**Summary of maximum shift of a host atom and defect formation energy for point defects in crystals that contain lanthanum**

Calculations with PBEsol, carried out in the unnamed plane-wave code, provide the maximum shift of a host atom and defect formation energy of the 12 point defects in crystals that contain lanthanum listed below.

| crystal | crystal structure | defect | max. shift of a host atom (Å) | defect formation energy (eV) |
|---|---|---|---|---|
| LaYO3 | R32 | La-on-Y antisite, cell of 40 atoms | 0.160 | 0.467 |
| La3SO3 | R-3 | Cu interstitial, cell of 29 atoms | 0.044 | 0.847 |
| LaSi | Pnma | La vacancy, cell of 31 atoms | 0.092 | 1.582 |
| LaIn2N3 | P-3m1 | N interstitial, cell of 25 atoms | 0.395 | 2.220 |
| LaRu2As2 | I4/mmm | Ru interstitial, cell of 26 atoms | 0.394 | 2.324 |
| Th3LaZn2 | Fmm2 | La vacancy, cell of 23 atoms | 0.350 | 2.506 |
| LaNiBi | half-Heusler | Ni-on-Bi antisite, cell of 24 atoms | 0.132 | 3.383 |
| LaSi2 | I4_1/amd | Si interstitial, cell of 31 atoms | 0.467 | 4.060 |
| LaPt2Si2 | I4/mmm | La interstitial, cell of 26 atoms | 1.564 | 4.441 |
| KLaTi2O6 | Amm2 | O vacancy (site 2 of 3), cell of 39 atoms | 0.160 | 4.785 |
| LiLa2FeO6 | R-3 | Fe vacancy, cell of 39 atoms | 0.113 | 10.634 |
| LaH2F | P6/mmm | La vacancy, cell of 31 atoms | 0.170 | 10.870 |

No clear relation between maximum shift of a host atom and defect formation energy is apparent in this table. The highest defect formation energy in the table belongs to the La vacancy in LaH2F (10.870 eV). The lowest belongs to the La-on-Y antisite in LaYO3 (0.467 eV). Defect energies are stated for neutral defects, with atoms exchanged with the pure elements.